The minimum direct gaps of 7 crystals that contain oxygen are listed below. They were computed with SIESTA 5.4.2, using PBE+D3. The structures used here come from an earlier relaxation with PBE. The mean atomic mass depends only on the formula, not on the calculations.

```
crystal              mean atomic mass (u)  minimum direct gap (eV)
Mg3B2O6 (Pnnm)                         17                      5.5
SrCO3 (Pnma)                           30                      4.5
CsClO4 (F-43m)                         39                      5.4
LaLuAl2O6 (I-42m)                      46                      3.9
Na2Sr6BiSbO12 (R-3)                    50                      2.1
Ca2PbO4 (Pbam)                         50                      1.6
La2O3 (P-3m1)                          65                      4.0
```

The table shows an inverse link. A larger minimum direct gap mostly comes with a lower mean atomic mass. La2O3 does not fit the pattern when set beside Na2Sr6BiSbO12. Its minimum direct gap is larger (4.0 eV against 2.1 eV). Its mean atomic mass is higher (65 u against 50 u). At the top of the range in minimum direct gap stands Mg3B2O6, with 5.5 eV. At the bottom stands Ca2PbO4, with 1.6 eV.